## Table of minimum direct gap and surface energy for films that contain silicon

Here we look at 9 films that contain silicon. Their minimum direct gap and surface energy were calculated with PBE in the unnamed plane-wave code and are given in the table.

```
crystal           crystal structure    film  minimum direct gap (eV)  surface energy (J/m²)
Cd2SiO4(010)                   Pbam  14.6 Å                    0.580                  1.109
Mg4SiGe(101)                 P4/mmm   3.6 Å                    0.664                  0.627
SiGe2Pb(010)                     Cm   4.2 Å                    0.728                  0.545
Si2GeSnC2(11-20)               P3m1   3.5 Å                    0.874                  0.623
MgSiP2(110)                   I-42d  16.2 Å                    1.172                  0.779
SnSiO4(100)                 P-42_1m   9.1 Å                    1.908                  0.720
Ga2SiGeO7(010)                   Cm  12.2 Å                    2.041                  1.368
Lu2Si3N4O3(100)             P-42_1m   3.8 Å                    2.469                  1.656
SiO2(010)                    Pna2_1  14.2 Å                    3.788                  1.871
```

On the whole, the surface energy goes up with the minimum direct gap: where the minimum direct gap is larger, the surface energy tends to be higher too. Not every pair fits. Si2GeSnC2(11-20) has a minimum direct gap of 0.874 eV and Cd2SiO4(010) one of 0.580 eV, so the minimum direct gap of Si2GeSnC2(11-20) is larger, but the surface energy of Si2GeSnC2(11-20) is lower: 0.623 J/m², compared with 1.109 J/m² for Cd2SiO4(010).

Among the crystals that contain oxygen, 5 in all, the mean minimum direct gap is 2.157 eV, while the remaining crystals average 0.859 eV. The minimum direct gap spans from 0.580 eV for Cd2SiO4(010) to 3.788 eV for SiO2(010).